LDA calculations in GPAW 26.7.0 supplied the band gaps of the 15 crystals of space group Cm in the following table. The crystal structures had been relaxed beforehand with r2SCAN. Unlike the other quantities, the mean atomic mass requires no calculation beyond the formula. With LDA, calculated band gaps generally fall short of those found by measurement.

| crystal | band gap (eV) | mean atomic mass (u) |
|---|---|---|
| Zn2BeHg3Se6 | 0.000 | 101.3 |
| AlGa2InAs2N2 | 0.000 | 57.4 |
| Ga6Sb4AsP | 0.000 | 84.3 |
| GaIn4Sb4P | 0.000 | 104.7 |
| Cd4TeSeS2 | 0.224 | 90.0 |
| Ga3InSbP3 | 0.284 | 67.3 |
| Ge3Sb2Te3S3 | 0.365 | 85.5 |
| GaIn3P4 | 0.435 | 67.3 |
| MgCdO2 | 0.920 | 42.2 |
| ScAl2InS6 | 1.218 | 40.6 |
| GaIn3Te2S4 | 1.409 | 79.8 |
| Al6AsP5 | 1.454 | 32.6 |
| SiC | 2.060 | 20.0 |
| Mg2Zn2SeS3 | 2.089 | 44.3 |
| Hf2GeSnO8 | 2.479 | 56.4 |

The 4 crystals that contain antimony have a mean band gap of 0.162 eV, the remainder one of 1.117 eV. Sorting the table by band gap shows the mean atomic mass decreasing for the most part.

Ge3Sb2Te3S3 and AlGa2InAs2N2 do not fit the pattern. With 0.365 eV, Ge3Sb2Te3S3 has a larger band gap than AlGa2InAs2N2 with 0.000 eV, yet the mean atomic mass of Ge3Sb2Te3S3 (85.5 u) is higher than that of AlGa2InAs2N2 (57.4 u). Another exception is found for Hf2GeSnO8 and ScAl2InS6. The band gap of Hf2GeSnO8 (2.479 eV) is larger than that of ScAl2InS6 (1.218 eV), whereas the mean atomic mass of Hf2GeSnO8, at 56.4 u, is higher than the 40.6 u obtained for ScAl2InS6.